Here are 8 single layers, each with its band gap and mean nearest-neighbour distance. The numbers come from calculations with RPBE, run in SIESTA.

```
crystal,band gap (eV),mean nearest-neighbour distance (Å)
BSb,0.4,2.18
BAs,0.9,1.98
TiVO4,0.0,1.97
BP,1.0,1.88
BN,4.5,1.46
CrRe2MoO12,0.0,1.79
CrBr3,1.4,2.55
ReMoO6,0.0,1.82
```

The band gap and the mean nearest-neighbour distance do not follow each other in any obvious way. The 3 crystals that contain oxygen have a mean band gap of 0.0 eV. The others average 1.6 eV.